The table below covers 8 crystals that contain zirconium. Its columns give the mean nearest-neighbour distance and density. None of these values was measured. They come from MACE-MPA-0 calculations in MACE. Mean atomic mass comes straight from the chemical formula, not from the calculations.

| crystal | structure | mean nearest-neighbour distance (Å) | density (g/cm³) | mean atomic mass (u) |
|---|---|---|---|---|
| SrZrTiSnO6 | F-43m | 2.1623 | 5.453 | 44 |
| Ba3ZrSn2O9 | P-3m1 | 2.2654 | 6.572 | 59 |
| ZrSi | CsCl type | 2.8866 | 5.350 | 60 |
| ZrHfTa2O8 | Pmmm | 2.0570 | 8.399 | 63 |
| Ba3ZrHf2O9 | P4/mmm | 2.2788 | 7.384 | 67 |
| Zr2HfTaN4 | P-6m2 | 2.2501 | 10.675 | 75 |
| Zr3Hf2Pb5O15 | R3m | 2.1331 | 8.407 | 76 |
| BaZrPI | R3m | 2.8938 | 5.415 | 97 |

Crystals with a larger mean nearest-neighbour distance tend to have a lower density. Take Ba3ZrHf2O9 and SrZrTiSnO6. The mean nearest-neighbour distance of Ba3ZrHf2O9 is larger, 2.2788 Å against 2.1623 Å. But its density is higher, 7.384 g/cm³ against 5.453 g/cm³. Compare Zr2HfTaN4 with ZrHfTa2O8 as well. For Zr2HfTaN4, the mean nearest-neighbour distance is larger: 2.2501 Å against 2.0570 Å. The density of Zr2HfTaN4 is higher all the same, with 10.675 g/cm³ against 8.399 g/cm³.